This table holds calculated change in volume per atom, maximum atomic spin moment and maximum gap near the Fermi level for 10 point defects in crystals that contain gallium. The method was r2SCAN, run in the unnamed code.

| crystal | crystal structure | defect | change in volume (%) | max. spin moment of an atom (μB) | max. gap near the Fermi level (eV) |
|---|---|---|---|---|---|
| Al3GaO6 | Cm | Cd-doped, cell of 40 atoms | 2.917 | 0.38 | 4.08 |
| LaGaO3 | R-3c | Pb-doped, cell of 40 atoms | 4.658 | 0.21 | 2.22 |
| GaN | zinc blende | Li-doped, cell of 32 atoms | 0.384 | 0.29 | 2.00 |
| Al2GaB3N6 | P3m1 | Si-doped, cell of 48 atoms | 1.991 | 0.13 | 1.61 |
| GaP | zinc blende | Zr-doped, cell of 32 atoms | 2.011 | 0.42 | 1.26 |
| Ga2TeS2 | I4_1md | Bi-doped, cell of 40 atoms | 0.126 | 0.36 | 1.18 |
| AgGaS2 | I-42d | As-doped, cell of 32 atoms | 0.818 | 0.23 | 0.94 |
| Ga2O3 | C2/m | 8.33% Ni | -0.664 | 0.88 | 0.86 |
| GaInO3 | P6_3/mmc | Co-doped, cell of 40 atoms | 0.133 | 2.96 | 0.66 |
| GaInN2 | P-4m2 | 25% Eu, −0.5% biaxial strain in the (001) plane | 2.805 | 5.99 | 0.30 |

Compare the maximum gap near the Fermi level with the maximum atomic spin moment. In most cases the crystal whose maximum gap near the Fermi level is larger has the smaller maximum atomic spin moment. Compare Cd-doped Al3GaO6 and Si-doped Al2GaB3N6. Cd-doped Al3GaO6 has the larger maximum gap near the Fermi level, 4.08 eV against 1.61 eV. But its maximum atomic spin moment, 0.38 μB, is larger than the 0.13 μB of Si-doped Al2GaB3N6. The same happens with Zr-doped GaP and As-doped AgGaS2. Of the two, Zr-doped GaP has the larger maximum gap near the Fermi level: 1.26 eV as against 0.94 eV. But the maximum atomic spin moment of Zr-doped GaP is larger than that of As-doped AgGaS2, at 0.42 μB as against 0.23 μB. Of all the crystals here, Cd-doped Al3GaO6 has the largest maximum gap near the Fermi level: 4.08 eV. At the other end sits GaInN2 with 25% Eu, with 0.30 eV.